Computed values for films with (10-10) faces: band gap, mean nearest-neighbour distance and surface energy

For 7 films with (10-10) faces I ran PBE+D3(BJ) calculations in CP2K. The table shows the resulting band gap, mean nearest-neighbour distance and surface energy.

```
crystal               crystal structure    film  band gap (eV)  mean nearest-neighbour distance (Å)  surface energy (J/m²)
LiCl(10-10)                    wurtzite   6.8 Å            5.9                               2.2753                   0.37
CdS(10-10)                     wurtzite   7.1 Å            1.7                               2.4872                   0.50
SnO2(10-10)                      P3_121   7.6 Å            1.1                               1.9977                   0.97
AlGa2In3As3P3(10-10)               P31m  12.3 Å            1.1                               2.4505                   0.57
ZnO(10-10)                     wurtzite   5.6 Å            1.3                               1.8986                   1.07
CdSe(10-10)                    wurtzite   7.5 Å            1.4                               2.6079                   0.40
CuSn(10-10)                   NiAs type   3.6 Å            0.0                               2.5767                   0.99
```

The band gap ranges from 0.0 eV for CuSn(10-10) up to 5.9 eV for LiCl(10-10). Crystals with a higher surface energy mostly have a smaller band gap, though not in every case. I'd point to ZnO(10-10) and SnO2(10-10) as one exception. The surface energy is 1.07 J/m² for ZnO(10-10) and 0.97 J/m² for SnO2(10-10), while the band gap is 1.3 eV for ZnO(10-10) and 1.1 eV for SnO2(10-10), so the band gap of ZnO(10-10) is larger despite its higher surface energy.